## Computed density, density of states near the Fermi level and volume per atom of crystals that contain thorium

All values in the following table come from r2SCAN calculations in the unnamed plane-wave code and give the density, density of states near the Fermi level and volume per atom of 8 crystals that contain thorium.

```
crystal,density (g/cm³),DOS within 0.2 eV of the Fermi level (states/eV per atom),volume per atom (Å³)
ThB6 (Pm-3m),7.110,0.22,9.906
ThSi (NiAs type),7.575,0.72,28.511
ThRhSi3 (I4mm),7.931,0.32,17.553
ThSn3 (Cu3Au type),9.156,0.70,26.668
Th2Sn (I4/mcm),10.294,0.68,31.336
Th2In (I4/mcm),10.401,0.95,30.807
ThGaRh (P-62m),11.027,0.60,20.313
ThAlIr (P-62m),12.096,0.53,20.649
```

On the whole, the volume per atom follows the density of states near the Fermi level: where the density of states near the Fermi level is higher, the volume per atom tends to be larger too. ThSi and Th2Sn break the pattern: ThSi has the higher density of states near the Fermi level of the two (0.72 states/eV per atom versus 0.68 states/eV per atom), and still its volume per atom (28.511 Å³) is smaller than that of Th2Sn (31.336 Å³). Of all the crystals in the table, Th2Sn has the largest volume per atom at 31.336 Å³, while ThB6 has the smallest at 9.906 Å³.